**Calculated density and mean nearest-neighbour distance of crystals that contain nitrogen**

Using SIESTA 5.4.2 at the revPBE level, we obtain the density and mean nearest-neighbour distance for 7 crystals that contain nitrogen. The table below summarizes them. Such calculations do not establish that all of these crystals can be made, and some of them have so far appeared only on paper.

| crystal | structure | density (g/cm³) | mean nearest-neighbour distance (Å) |
|---|---|---|---|
| TiVCN | R3m | 5.45 | 2.1016 |
| ZrTi2TaN4 | P4mm | 8.17 | 2.1318 |
| YGaN2 | P3m1 | 4.98 | 2.0661 |
| ZrTi3N4 | Cmmm | 5.75 | 2.1553 |
| InPN2O | Cm | 4.49 | 1.7507 |
| Hf2N | rutile | 12.98 | 2.2453 |
| Al2PN | P-4m2 | 2.68 | 2.0886 |

The mean nearest-neighbour distance and the density largely move together: where the mean nearest-neighbour distance is larger, the density is usually higher too. One exception concerns ZrTi3N4 and ZrTi2TaN4: ZrTi3N4 has the larger mean nearest-neighbour distance, 2.1553 Å compared with 2.1318 Å, but its density, 5.75 g/cm³, is lower than the 8.17 g/cm³ of ZrTi2TaN4. Among these crystals, Hf2N has the largest mean nearest-neighbour distance, 2.2453 Å, and InPN2O the smallest, 1.7507 Å.